### Computed gap between filled and empty levels, outward shift of the neighbours and maximum atomic spin moment across point defects in crystals that contain nitrogen

Set: 8 point defects in crystals that contain nitrogen. Quantities: gap between filled and empty levels, outward shift of the neighbours and maximum atomic spin moment. Source: PBE calculations in Quantum ESPRESSO 7.5.

| crystal | crystal structure | defect | gap between filled and empty levels (eV) | mean outward shift of neighbours (Å) | max. spin moment of an atom (μB) |
|---|---|---|---|---|---|
| Si3N4 | P6_3/m | N vacancy (site 1 of 2), cell of 27 atoms | 0.00 | -0.1 | 0.05 |
| AlGaIn2N4 | I-42m | Ga vacancy, cell of 31 atoms | 0.00 | 0.4 | 0.18 |
| CaCN2 | R-3m | N-on-C antisite, cell of 32 atoms | 0.00 | 0.0 | 0.20 |
| GaAlN2 | P3m1 | Ga vacancy, cell of 35 atoms | 0.23 | 0.2 | 0.46 |
| Si5GeN8 | I-4 | N vacancy (next to 1 Ge and 2 Si), cell of 27 atoms | 0.30 | -0.1 | 0.07 |
| Si3Ge3N8 | R3 | N vacancy (next to 1 Ge and 2 Si), cell of 27 atoms | 0.36 | 0.0 | 0.09 |
| LiPN2 | I-42d | N vacancy, cell of 31 atoms | 0.38 | 0.0 | 0.09 |
| BN | wurtzite | B vacancy, +1.5% biaxial strain in the (0001) plane, cell of 47 atoms | 0.60 | 0.2 | 0.36 |

Top of the range in maximum atomic spin moment: the Ga vacancy in GaAlN2, 0.46 μB. Bottom: the N vacancy in Si3N4, 0.05 μB. In most cases, where the maximum atomic spin moment is larger, the outward shift of the neighbours is larger. Compare the Ga vacancy in GaAlN2 and the Ga vacancy in AlGaIn2N4. The Ga vacancy in GaAlN2 has the larger maximum atomic spin moment, 0.46 μB against 0.18 μB. Its outward shift of the neighbours, 0.2 Å, is still smaller than the 0.4 Å of the Ga vacancy in AlGaIn2N4. Among the 3 crystals that contain silicon, the mean maximum atomic spin moment is 0.07 μB. Among the others it is 0.26 μB.